# Bulk modulus, shear modulus and mean nearest-neighbour distance for a set of crystals of space group P2_1

This table gives calculated values of bulk modulus, shear modulus and mean nearest-neighbour distance for 7 crystals of space group P2_1. The calculations were done with MACE-MPA-0 in MACE.

```
crystal   bulk modulus (GPa)  shear modulus (GPa)  mean nearest-neighbour distance (Å)
CrAlCuSb               71.76                   19                               2.5804
CrAlCoSb              104.12                   37                               2.5219
PdPtSiGe              144.17                   50                               2.4837
NiPdSiGe              135.67                   53                               2.3846
NiRuGe2               141.11                   61                               2.4350
Ru2SiSn               157.84                   80                               2.4874
CoReSi2               234.29                  120                               2.3491
```

There is a tendency here: the larger the mean nearest-neighbour distance, the lower the shear modulus. It does not hold for every pair. Not every pair follows this. The shear modulus of Ru2SiSn (80 GPa) is higher than that of NiPdSiGe (53 GPa), even though Ru2SiSn has a larger mean nearest-neighbour distance, 2.4874 Å against 2.3846 Å. The mean nearest-neighbour distance ranges from 2.3491 Å for CoReSi2 up to 2.5804 Å for CrAlCuSb.

A calculation like this says nothing about whether all of these crystals can be made. Some exist only on paper.